The values of density of states near the Fermi level, density and mean nearest-neighbour distance shown here for 8 crystals of space group P-6m2 that contain scandium come from PBE calculations carried out in CP2K 2026.2. The mean atomic mass depends only on the formula, so it is not an outcome of the calculations.

<table>
<tr><th>crystal</th><th>DOS within 0.2 eV of the Fermi level (states/eV per atom)</th><th>density (g/cm³)</th><th>mean atomic mass (u)</th><th>mean nearest-neighbour distance (Å)</th></tr>
<tr><td>ScTiInC</td><td>0.6</td><td>5.5</td><td>54.9</td><td>2.422</td></tr>
<tr><td>ScAl2As3</td><td>0.2</td><td>4.6</td><td>53.9</td><td>2.657</td></tr>
<tr><td>Sc2AlAs3</td><td>0.2</td><td>4.6</td><td>56.9</td><td>2.729</td></tr>
<tr><td>ScAl2Sb3</td><td>0.5</td><td>5.2</td><td>77.4</td><td>2.891</td></tr>
<tr><td>Sc4HgPb</td><td>1.4</td><td>7.0</td><td>97.9</td><td>2.991</td></tr>
<tr><td>Sc2GaBi3</td><td>0.7</td><td>7.5</td><td>131.1</td><td>3.005</td></tr>
<tr><td>LuMg6Sc</td><td>0.8</td><td>3.2</td><td>45.7</td><td>3.198</td></tr>
<tr><td>Ba6MgSc</td><td>2.0</td><td>3.7</td><td>111.7</td><td>4.018</td></tr>
</table>

A higher density of states near the Fermi level tends to go with a larger mean nearest-neighbour distance, although not in every case. One exception is ScTiInC against Sc2AlAs3: ScTiInC has the higher density of states near the Fermi level (0.6 states/eV per atom against 0.2 states/eV per atom), yet its mean nearest-neighbour distance is smaller, at 2.422 Å compared with 2.729 Å. The mean density of states near the Fermi level is 0.3 states/eV per atom for the 3 crystals that contain aluminium and 1.1 states/eV per atom for all the others.